For 7 germanium-doped crystals, GPAW 26.7.0 calculations at the HSE06@PBE level give the maximum gap near the Fermi level and maximum atomic spin moment shown below. The geometries come from an earlier relaxation with PBE.

```
crystal     crystal structure                             defect  max. gap near the Fermi level (eV)  max. spin moment of an atom (μB)
Hf3Si3N8                   R3         Ge-doped, cell of 28 atoms                                1.40                               0.1
ZnAl2Se4                  I-4         Ge-doped, cell of 35 atoms                                1.51                               0.1
GaIn3Se2S2                 Pm         Ge-doped, cell of 32 atoms                                1.07                               0.1
BN                          –  Ge-doped, sheet, cell of 32 atoms                                2.97                               0.2
AlBi3O6                    R3         Ge-doped, cell of 30 atoms                                2.17                               0.2
CsPH2O4                P2_1/m         Ge-doped, cell of 32 atoms                                4.95                               0.2
KAs4ClO6               P6/mmm         Ge-doped, cell of 36 atoms                                2.09                               0.2
```

Of all entries, Ge-doped CsPH2O4 has the largest maximum gap near the Fermi level (4.95 eV) and Ge-doped GaIn3Se2S2 the smallest (1.07 eV). Crystals with a larger maximum atomic spin moment mostly have a larger maximum gap near the Fermi level as well.